**Crystals of three elements: minimum direct gaps**

Here we compare minimum direct gaps for 10 crystals of three elements. The values come from calculations with rSCAN, run in VASP 6.6.1. The geometry was not relaxed here. That step used r2SCAN beforehand. Mean atomic mass needs no calculation. The formula alone gives it.

| crystal | structure | mean atomic mass (u) | minimum direct gap (eV) |
|---|---|---|---|
| Cs2PdI6 | Fm-3m | 125.96 | 0.2 |
| LuVS4 | I4_1/amd | 59.03 | 0.9 |
| Sc5InN6 | C2/m | 35.30 | 0.9 |
| Al4SbAs3 | Amm2 | 56.81 | 1.1 |
| AlGa3P4 | P3m1 | 45.01 | 1.9 |
| NaMgP | P4/nmm | 26.09 | 2.3 |
| AlAgO2 | R-3m | 41.71 | 2.4 |
| PbTiO3 | P4mm | 60.61 | 2.9 |
| TaNbO5 | Pmm2 | 50.55 | 2.9 |
| ScAgO2 | R-3m | 46.21 | 3.2 |

At the top of the range is ScAgO2, with the largest minimum direct gap: 3.2 eV. At the bottom is Cs2PdI6, with 0.2 eV. Compare mean atomic mass with minimum direct gap. No clear pattern emerges in this table.